The table below collects the maximum zone-centre phonon frequency without LO shift, band gap and mean nearest-neighbour distance for 14 crystals that contain scandium, computed with r2SCAN+rVV10 in VASP. One column doesn't come from the calculations at all. The mean atomic mass follows directly from each formula.

```
crystal                max. phonon at Γ, no LO shift (cm⁻¹)  band gap (eV)  mean nearest-neighbour distance (Å)  mean atomic mass (u)
Sc5GaN6 (P-62m)                                       654.9            1.2                               2.0768                 31.55
ScInN2 (R-3m)                                         602.6            2.3                               2.2734                 46.95
ScInN2 (P4/mmm)                                       528.7            1.0                               2.2854                 46.95
Sc2Se3 (R-3m)                                         297.4            1.5                               2.6522                 65.37
ScP (rock salt)                                       312.2            0.0                               2.6541                 37.97
ScAsTeSe2 (R3m)                                       269.1            0.4                               2.7287                 81.08
ScAs (rock salt)                                      238.0            0.0                               2.7332                 59.94
ScPdSb (half-Heusler)                                 217.9            0.3                               2.7409                 91.05
Sc2Se3 (Pnma)                                         278.2            0.5                               2.7482                 65.37
ScInTeSe2 (R3m)                                       265.2            0.6                               2.7589                 89.06
Sc2Te2Se (R-3m)                                       271.5            0.5                               2.8317                 84.82
ScSb (rock salt)                                      216.2            0.0                               2.9357                 83.36
ScBi (rock salt)                                      193.9            0.0                               2.9992                126.97
MgSc (CsCl type)                                      271.6            0.0                               3.1090                 34.63
```

On the whole, maximum zone-centre phonon frequency without LO shift and mean atomic mass pull in opposite directions, in the sense that crystals whose maximum zone-centre phonon frequency without LO shift is higher mostly have a lower mean atomic mass. One exception is Sc2Te2Se against ScAs: Sc2Te2Se has the higher maximum zone-centre phonon frequency without LO shift (271.5 cm⁻¹ against 238.0 cm⁻¹), yet its mean atomic mass is higher, 84.82 u against 59.94 u. A further pair goes against the trend. Comparing ScInN2 (R-3m) with MgSc, the maximum zone-centre phonon frequency without LO shift is 602.6 cm⁻¹ against 271.6 cm⁻¹, so ScInN2 (R-3m) has the higher maximum zone-centre phonon frequency without LO shift, while its mean atomic mass comes out higher: 46.95 u against 34.63 u. If we take just the 3 crystals that contain nitrogen, their maximum zone-centre phonon frequency without LO shift averages 595.4 cm⁻¹, against 257.4 cm⁻¹ for the other crystals. Swap one element for the next one down its group, keep the rest, and the maximum zone-centre phonon frequency without LO shift decreases at every step: ScP 312.2 cm⁻¹, ScAs 238.0 cm⁻¹, ScSb 216.2 cm⁻¹, ScBi 193.9 cm⁻¹. A pair worth pointing out is Sc2Te2Se and MgSc, whose maximum zone-centre phonon frequency without LO shift is nearly equal at 271.5 cm⁻¹ and 271.6 cm⁻¹ while their mean atomic mass clearly isn't, at 84.82 u and 34.63 u.